**Data brief on films with (110) faces: band gap and electron affinity**

This brief covers 7 films with (110) faces. The band gap and electron affinity in the table come from my LAK calculations in VASP. All calculations start from structures relaxed with r2SCAN.

| crystal | crystal structure | film | band gap (eV) | electron affinity (eV) |
|---|---|---|---|---|
| BAs(110) | zinc blende | 11.8 Å | 0.6 | 4.758 |
| InAs(110) | zinc blende | 8.6 Å | 1.3 | 3.889 |
| GaP(110) | zinc blende | 11.5 Å | 1.7 | 4.030 |
| AlN(110) | zinc blende | 9.3 Å | 3.2 | 2.703 |
| BeSiAs2(110) | I-42d | 11.3 Å | 0.9 | 4.632 |
| SnSeS(110) | Imma | 10.6 Å | 1.0 | 5.040 |
| SrSe(110) | rock salt | 8.8 Å | 2.4 | 2.064 |

On the whole, a larger band gap mostly comes with a smaller electron affinity here. I note an exception in GaP(110) and InAs(110). The band gap is 1.7 eV for GaP(110) and 1.3 eV for InAs(110), and the electron affinity is 4.030 eV and 3.889 eV, so the electron affinity of GaP(110) is larger. For band gap, the range runs from 0.6 eV for BAs(110) up to 3.2 eV for AlN(110). Mean band gap: 0.9 eV for the 3 crystals that contain arsenic, 2.1 eV for all others.